### Density of states near the Fermi level, density and mean nearest-neighbour distance across crystals of three elements, computed values

For 13 crystals of three elements we computed the density of states near the Fermi level, density and mean nearest-neighbour distance with PBEsol in VASP 6.6.1, and the results are collected in the table. The mean atomic mass is included for reference and is simply worked out from the formula of each crystal.

```
crystal       structure  mean atomic mass (u)  DOS within 0.2 eV of the Fermi level (states/eV per atom)  density (g/cm³)  mean nearest-neighbour distance (Å)
HfTa2C3            Immm                 96.07                                                      0.276           14.098                                2.236
Ti2In3Au3          Amm2                128.89                                                      0.656           11.704                                2.843
HfGaNi            P-62m                102.30                                                      0.321           11.408                                2.538
LaRhPb3            I4mm                172.68                                                      0.378           10.658                                2.793
In2Ni2Ag           P3m1                 90.98                                                      0.568            9.080                                2.561
FeNi3B2            Fmm2                 42.26                                                      0.788            8.218                                2.107
MgW2O6            P-31m                 54.22                                                      0.689            8.098                                1.991
LiTlGe     half-Heusler                 94.65                                                      0.125            7.108                                2.782
GaInAs2            R-3m                 83.60                                                      0.549            6.734                                2.703
Ga3SbN4           P-43m                 48.37                                                      0.276            6.159                                2.016
TiSnS              P3m1                 66.21                                                      0.556            5.793                                2.548
PC2N             P222_1                 17.25                                                      0.065            3.814                                1.624
Rb3Lu2P3           R-3m                 87.41                                                      0.439            3.653                                2.923
```

There is a tendency in the table: a higher density mostly comes with a higher mean atomic mass. An example that breaks the trend is FeNi3B2, which has a higher density than Rb3Lu2P3 (8.218 g/cm³ and 3.653 g/cm³) but a mean atomic mass that is lower (42.26 u and 87.41 u). The lower density of Rb3Lu2P3 comes from the space its atoms fill. At 39.7 Å³ per atom, against 8.5 Å³ for FeNi3B2, this more than offsets their greater mass.